## Calculated maximum atomic spin moment and change in volume per atom of point defects in crystals that contain tungsten

The values in the table were not taken from experiment but calculated with PBE in Quantum ESPRESSO: they gave the maximum atomic spin moment and change in volume per atom of 6 point defects in crystals that contain tungsten.

| crystal | crystal structure | defect | max. spin moment of an atom (μB) | change in volume (%) |
|---|---|---|---|---|
| HfWO4 | Cmmm | Cr-doped, cell of 24 atoms | 2.533 | -1.0 |
| WO3 | ReO3 type | N-doped, cell of 32 atoms | 0.498 | 0.6 |
| Ti3Al2W3C4 | P-3m1 | 25% Fe | 2.093 | -1.2 |
| W | bcc | 12.5% Co | 1.473 | -3.3 |
| Ca2WMoO8 | C2 | 12.5% N | 0.498 | 2.7 |
| Li2ZrWO6 | R3 | 16.7% N | 0.532 | 2.0 |

In this set, the change in volume per atom ranged from -3.3 % for W with 12.5% Co to 2.7 % for Ca2WMoO8 with 12.5% N. When the crystals were compared by maximum atomic spin moment and by change in volume per atom, a larger maximum atomic spin moment was mostly matched by a smaller change in volume per atom. For Cr-doped HfWO4 compared with W with 12.5% Co, the tendency was reversed. The maximum atomic spin moment was 2.533 μB against 1.473 μB, while the change in volume per atom was -1.0 % against -3.3 %, so Cr-doped HfWO4 had the larger maximum atomic spin moment and still the larger change in volume per atom.